### Calculated volume per atom, Fermi velocity, density of states near the Fermi level and density of crystals that contain germanium

The table below lists the volume per atom, Fermi velocity, density of states near the Fermi level and density of 6 crystals that contain germanium, calculated with r2SCAN in VASP.

| crystal | structure | volume per atom (Å³) | mean Fermi velocity (×10⁵ m/s) | DOS within 0.2 eV of the Fermi level (states/eV per atom) | density (g/cm³) |
|---|---|---|---|---|---|
| ZrWGe2 | P-6m2 | 18.5 | 3.90 | 0.9 | 9.421 |
| MgGeSb2 | R-3m | 24.9 | 7.57 | 0.5 | 5.669 |
| InPd2Ge | C222 | 17.4 | 6.04 | 0.5 | 9.532 |
| YGe2 | P6/mmm | 21.5 | 7.26 | 0.4 | 6.032 |
| Pt3Ge | Cu3Au type | 15.2 | 3.31 | 0.4 | 17.910 |
| GeSnPb2 | R3m | 35.0 | 7.05 | 0.2 | 7.188 |

The largest volume per atom in the table belongs to GeSnPb2 (35.0 Å³), the smallest to Pt3Ge (15.2 Å³). In most cases a crystal with a larger volume per atom than another has a lower density. Not every pair follows this. For GeSnPb2 and MgGeSb2 the volume per atom is 35.0 Å³ and 24.9 Å³, and the density is 7.188 g/cm³ and 5.669 g/cm³, so GeSnPb2 has the larger volume per atom but the higher density. GeSnPb2 has the larger volume per atom, yet it is denser than MgGeSb2. The reason is that its atoms are heavier on average, 151 u against 85 u, and density is mean atomic mass over volume per atom.